Net spin moments per atom for a set of crystals that contain manganese

For this exercise we computed the net spin moments per atom of 13 crystals that contain manganese with PBEsol, using SIESTA, and collected the results in the following table. Only the mean atomic mass stands apart here, as it is obtained from the formula and not from the calculations.

\begin{tabular}{lrrr}
\hline
crystal & structure & mean atomic mass (u) & net moment per atom (μB) \\
\hline
MnFePt6 & I4/mmm & 160.16 & 0.000 \\
CaMgMn2Bi4 & Pmm2 & 126.27 & 0.002 \\
VMnP2 & P-3m1 & 41.96 & 0.320 \\
K6MnCl8 & Fm-3m & 38.21 & 0.333 \\
MnNi2Pd3Ge3 & Amm2 & 78.83 & 0.432 \\
VMn3Ag2O8 & R-3m & 39.96 & 0.752 \\
Mn3As & Pm-3n & 59.93 & 0.876 \\
Mn2Cu2GeSb & Pmm2 & 71.89 & 0.925 \\
MnCoGe & P6\_3/mmc & 62.17 & 0.964 \\
Mn6ZnAgCN & P4/mmm & 52.89 & 1.145 \\
CaMnO2 & P4/mmm & 31.75 & 1.246 \\
Mn3Fe5 & Cmm2 & 55.50 & 1.616 \\
MnTe & NiAs type & 91.27 & 1.912 \\
\hline
\end{tabular}

A plot of the mean atomic mass against the net spin moment per atom would show the points scattered without a clear trend. The net spin moment per atom ranges from 0.000 μB for MnFePt6 up to 1.912 μB for MnTe.

Keep in mind that these calculations say nothing about whether every crystal here can be made, and some are known only on paper.